### Calculated minimum direct gap and effective electron mass of crystals that contain lead

Using revTPSS in VASP, we obtained the minimum direct gap and effective electron mass of 14 crystals that contain lead. The table shows them. Before these calculations, all structures had been relaxed with PBEsol. The column for mean atomic mass is derived from the formula rather than calculated.

```
crystal                    minimum direct gap (eV)  mean atomic mass (u)  electron mass (mₑ)
CaSnPbCl6 (P312)                              3.06                  64.3                0.64
CuPb2BrO2 (R-3m)                              1.80                  98.3                0.60
NbPb2BiO6 (Pmm2)                              1.67                  81.2                0.56
MgPb2SeS2 (P3m1)                              1.62                  97.0                0.53
HgPb3Te3Se (R3m)                              0.75                 160.5                0.46
Sr2HfPbO6 (I4/m)                              2.66                  65.7                0.40
ZrSnPb2O6 (P4mm)                              2.59                  72.0                0.34
Nb2Sn2Pb4O13 (Imm2)                           1.95                  69.5                0.34
ZrHfPb2O6 (P4mm)                              2.47                  78.0                0.31
ZrTiPb2O6 (Amm2)                              2.22                  64.9                0.30
PbZrO3 (cubic perovskite)                     2.40                  69.3                0.26
HfPbO3 (cubic perovskite)                     2.43                  86.7                0.26
SnPbO3 (cubic perovskite)                     2.85                  74.8                0.25
HgPbTeSe (R3m)                                0.50                 153.6                0.08
```

A trend links the two properties. When the minimum direct gap is larger, the mean atomic mass is usually lower. Compare SnPbO3 with ZrTiPb2O6. The minimum direct gap of SnPbO3 is larger, at 2.85 eV against 2.22 eV. But its mean atomic mass is higher, at 74.8 u against 64.9 u. The largest minimum direct gap in the table belongs to CaSnPbCl6 (3.06 eV). The smallest minimum direct gap belongs to HgPbTeSe (0.50 eV).